For 18 crystals with the cubic perovskite structure I calculated the Young's modulus, transverse speed of sound and elastic constant C11 with PBE, using the unnamed code. The results are in the table below.

\begin{tabular}{lrrr}
\hline
crystal & Young's modulus (GPa) & transverse speed of sound (km/s) & C11 (GPa) \\
\hline
MnHgO3 & 154.77 & 2.496 & 231 \\
BaSnO3 & 217.56 & 3.573 & 250 \\
TiInO3 & 180.68 & 3.420 & 274 \\
BaTiO3 & 262.23 & 4.224 & 283 \\
BaZrO3 & 228.75 & 3.887 & 291 \\
AlRuO3 & 210.17 & 3.744 & 293 \\
YFeO3 & 187.67 & 3.438 & 295 \\
CaRuO3 & 176.30 & 3.576 & 307 \\
TiGeO3 & 215.36 & 4.157 & 307 \\
AlBiO3 & 286.01 & 3.646 & 308 \\
HfPbO3 & 216.24 & 2.916 & 312 \\
SrTiO3 & 269.36 & 4.673 & 314 \\
AlSbO3 & 280.99 & 4.273 & 314 \\
HgReO3 & 187.77 & 2.430 & 324 \\
LaAlO3 & 315.15 & 4.478 & 327 \\
SrNbO3 & 209.50 & 3.773 & 338 \\
CaNbO3 & 170.70 & 3.712 & 354 \\
YAlO3 & 334.14 & 5.073 & 365 \\
\hline
\end{tabular}

Transverse speed of sound ranges from 2.430 km/s for HgReO3 up to 5.073 km/s for YAlO3. Sorting by transverse speed of sound puts the crystals roughly, but not exactly, in order of rising Young's modulus.

One exception is CaNbO3: its transverse speed of sound is higher than that of HfPbO3 (3.712 km/s against 2.916 km/s), yet its Young's modulus is lower (170.70 GPa against 216.24 GPa). A further case is TiGeO3 compared with AlBiO3. Its transverse speed of sound is higher (4.157 km/s versus 3.646 km/s), and still the Young's modulus comes out lower for TiGeO3, at 215.36 GPa against 286.01 GPa for AlBiO3. Of the entries, 5 contain aluminium. Their mean transverse speed of sound is 4.243 km/s, while the other crystals come to 3.560 km/s.